# Exercise: minimum direct gaps for a set of crystals of three elements

Consider the following 13 crystals of three elements. Their minimum direct gaps were calculated using GPAW at the rSCAN level, and the results are given in the table. It should be borne in mind that the atomic positions and cell shapes come from a prior relaxation with rev-vdW-DF2. Unlike the other columns, the mean atomic mass needs no calculation beyond the formula itself.

| crystal | structure | mean atomic mass (u) | minimum direct gap (eV) |
|---|---|---|---|
| GeSnO2 | Cm | 55.8 | 2.2 |
| In2Ge2O5 | P-3m1 | 50.5 | 0.7 |
| Ga2PF | R3m | 47.4 | 1.3 |
| HfCdCl6 | R-3m | 63.0 | 4.3 |
| WMoS4 | P-6m2 | 68.0 | 1.6 |
| Ga2PCl | R3m | 51.5 | 2.0 |
| LiSbO2 | P4mm | 40.2 | 2.0 |
| Zn2GeS3 | P3m1 | 49.9 | 1.5 |
| Al2PN | P-6m2 | 24.7 | 1.3 |
| InB7N8 | Amm2 | 18.9 | 1.1 |
| In2PI | P-6m2 | 96.9 | 0.5 |
| In2PCl | P-6m2 | 74.0 | 0.7 |
| CdPtCl6 | R-3m | 65.0 | 2.0 |

The minimum direct gap is largest for HfCdCl6 (4.3 eV) and smallest for In2PI (0.5 eV). No clear tendency links the mean atomic masses to the minimum direct gaps of these crystals. Of the crystals listed, 4 contain indium. Their mean minimum direct gap is 0.8 eV, against 2.0 eV for the others.